# Computed elastic constant C11, longitudinal speed of sound, effective hole mass and band gap for crystals that contain gallium

The table lists 14 crystals that contain gallium. For each crystal it gives the elastic constant C11, longitudinal speed of sound, effective hole mass and band gap. All values were calculated with r2SCAN in the unnamed plane-wave code.

```
crystal,structure,C11 (GPa),longitudinal speed of sound (km/s),hole mass (mₑ),band gap (eV)
ScAl2GaN4,P4/mmm,503.5,9.880,0.361,1.23
AlGaO3,R3c,456.6,8.896,1.497,4.81
Y2Sc5GaN8,P4/mmm,356.8,8.735,0.365,0.57
ScAlGa2N4,P-42m,250.5,7.883,1.610,3.00
Ga2MoO6,P4_2/mnm,281.4,7.779,1.709,1.01
YGa2InO6,P-3m1,275.0,6.942,2.030,2.56
AlGa2P3,I-4m2,172.8,6.795,0.272,1.90
AlGa2In3N6,P3m1,265.5,6.511,0.369,0.54
LuGa2InO6,P-3m1,288.3,6.404,2.513,2.41
Lu3GaO6,R-3,294.6,5.482,2.033,4.44
AlGa2As3,I-4m2,144.3,5.348,0.171,1.38
GaIn5P6,P31m,123.6,5.083,0.220,1.18
Ga3CuAs2Se2,P-4m2,132.3,4.756,0.134,0.30
AlGa2Sb3,I-4m2,105.1,4.429,0.109,0.78
```

ScAl2GaN4 has the highest longitudinal speed of sound in the table, at 9.880 km/s. AlGa2Sb3 has the lowest, at 4.429 km/s. The longitudinal speed of sound mostly grows with the elastic constant C11. A few crystals may break this pattern. Lu3GaO6 and ScAlGa2N4 go against this tendency. Lu3GaO6 has the higher elastic constant C11, 294.6 GPa against 250.5 GPa. Yet its longitudinal speed of sound is lower, 5.482 km/s against 7.883 km/s. The series AlGa2P3 6.795 km/s, AlGa2As3 5.348 km/s, AlGa2Sb3 4.429 km/s replaces one element by the next in its group. Each step lowers the longitudinal speed of sound. Consider the 3 crystals that contain scandium. On average their longitudinal speed of sound is 8.833 km/s. The other crystals average 6.220 km/s.